Below are 11 point defects in crystals that contain germanium with their distance to the site's neighbours and change in volume per atom, all calculated with GFN1-xTB using tblite.

```json
[
  {"crystal": "Si6GeC5", "crystal structure": "Cm", "defect": "S-doped, cell of 36 atoms", "mean distance to neighbours (Å)": 2.17, "change in volume (%)": 4.058},
  {"crystal": "SiGe4C5", "crystal structure": "Cm", "defect": "Bi-doped, cell of 30 atoms", "mean distance to neighbours (Å)": 2.26, "change in volume (%)": 2.365},
  {"crystal": "Si2GeSn", "crystal structure": "P-4m2", "defect": "25% Pb, +2.4% biaxial strain in the (001) plane", "mean distance to neighbours (Å)": 2.66, "change in volume (%)": 1.801},
  {"crystal": "SiGe3", "crystal structure": "Cm", "defect": "11.1% Ga", "mean distance to neighbours (Å)": 2.56, "change in volume (%)": 1.678},
  {"crystal": "Si5Ge3", "crystal structure": "Cm", "defect": "16.7% Al", "mean distance to neighbours (Å)": 2.50, "change in volume (%)": 1.407},
  {"crystal": "SiGe", "crystal structure": "P-6m2", "defect": "Sb-doped, cell of 32 atoms", "mean distance to neighbours (Å)": 2.64, "change in volume (%)": 0.673},
  {"crystal": "Ge", "crystal structure": "P6_3/mmc", "defect": "3.12% Ga, −3% biaxial strain in the (0001) plane", "mean distance to neighbours (Å)": 2.50, "change in volume (%)": 0.583},
  {"crystal": "Si3Ge5Sn2", "crystal structure": "R3m", "defect": "25% Ga", "mean distance to neighbours (Å)": 2.52, "change in volume (%)": -0.755},
  {"crystal": "Ge3Sn", "crystal structure": "R3m", "defect": "25% In", "mean distance to neighbours (Å)": 2.65, "change in volume (%)": -1.361},
  {"crystal": "Si7Ge8Sn", "crystal structure": "Cm", "defect": "B-doped, cell of 32 atoms", "mean distance to neighbours (Å)": 2.20, "change in volume (%)": -2.830},
  {"crystal": "SiGe5", "crystal structure": "I-4m2", "defect": "B-doped, cell of 30 atoms", "mean distance to neighbours (Å)": 2.21, "change in volume (%)": -2.960}
]
```

The largest change in volume per atom belongs to S-doped Si6GeC5, at 4.058 %, and the smallest change in volume per atom to B-doped SiGe5, at -2.960 %. The change in volume per atom gives no clear guide to the distance to the site's neighbours here. The mean change in volume per atom is -0.786 % among the 4 crystals that contain tin and 1.115 % among the rest.